# Computed density and density of states near the Fermi level across crystals that contain niobium

This table covers 14 crystals that contain niobium. Their density and density of states near the Fermi level come from LDA calculations run in VASP. Unlike the other columns, the mean atomic mass follows directly from the formula.

```
crystal     structure  density (g/cm³)  mean atomic mass (u)  DOS within 0.2 eV of the Fermi level (states/eV per atom)
Nb2W2Mo        I4/mmm            13.48                129.89                                                        0.5
NbMo5            Cmmm            10.28                 95.44                                                        0.5
HfTa2NbSi4       Pmm2             9.82                 93.20                                                        0.4
NbAs        rock salt             7.99                 83.91                                                        0.9
NbPI            P-6m2             6.47                 83.59                                                        0.6
NbCu        CsCl type             8.95                 78.23                                                        0.7
TaNb2P3          Immm             8.13                 76.61                                                        0.6
HfNbN2          P-3m1            11.63                 74.85                                                        0.3
SrTaNb2O6        Amm2             7.43                 55.04                                                        0.3
ZrNb2C3         P-3m1             7.54                 52.18                                                        0.3
TiNbMoN3         Amm2             7.86                 46.46                                                        0.1
Ti3NbSi4         Pmmm             5.11                 43.61                                                        0.6
SrMgNb2O6      P4/mmm             5.25                 39.37                                                        0.3
Ti2NbC2N         I4mm             6.30                 37.78                                                        0.3
```

Where the mean atomic mass is higher, the density is usually higher too. Compare NbAs with HfNbN2: the mean atomic mass is 83.91 u against 74.85 u, while the density is 7.99 g/cm³ against 11.63 g/cm³, so NbAs has the lower density despite the higher mean atomic mass. NbAs is less dense than HfNbN2 although its atoms are heavier. The reason is volume: each atom of NbAs occupies 17.447 Å³, against 10.684 Å³ for HfNbN2. Since density is mean atomic mass over volume per atom, the extra volume outweighs the extra mass. Nb2W2Mo has the highest density, 13.48 g/cm³, while Ti3NbSi4 has the lowest, 5.11 g/cm³. Averaged over the 3 crystals that contain molybdenum, the density is 10.54 g/cm³, against 7.69 g/cm³ for the rest. Measured volumes are usually slightly larger than those from LDA, so its densities run slightly high.